Calculated band gap and surface energy of films that contain fluorine

Below are 13 films that contain fluorine with their band gap and surface energy, all calculated with r2SCAN using VASP.

```
crystal         crystal structure    film  band gap (eV)  surface energy (J/m²)
RbNaF2(110)                P4/mmm   5.3 Å          5.191                    0.1
CsKF2(110)                 P4/mmm   5.7 Å          5.093                    0.1
Cs2PtF6(110)                Fm-3m   6.3 Å          3.253                    0.2
BaAgF6(11-20)                R-3m  11.3 Å          0.000                    0.2
K2TiF6(10-10)               P-3m1  19.8 Å          5.443                    0.2
ThNa2F6(10-10)              P-62m  10.4 Å          7.247                    0.3
CaZnBiF(100)               P4/nmm   4.2 Å          0.443                    0.4
Ba6NO3F2(010)                C2/m   5.9 Å          0.000                    0.5
BaSrF4(100)                P4/nmm   4.2 Å          6.603                    0.5
BaCdSbF(100)               P4/nmm   4.6 Å          0.965                    0.5
LiCoF4(010)                P2_1/c   9.6 Å          0.827                    0.6
CaZnF4(001)                I4_1/a  11.0 Å          5.759                    0.6
CaF2(010)                  Pmc2_1  16.7 Å          6.462                    0.8
```

Here the surface energy does not follow the band gap in any clear pattern.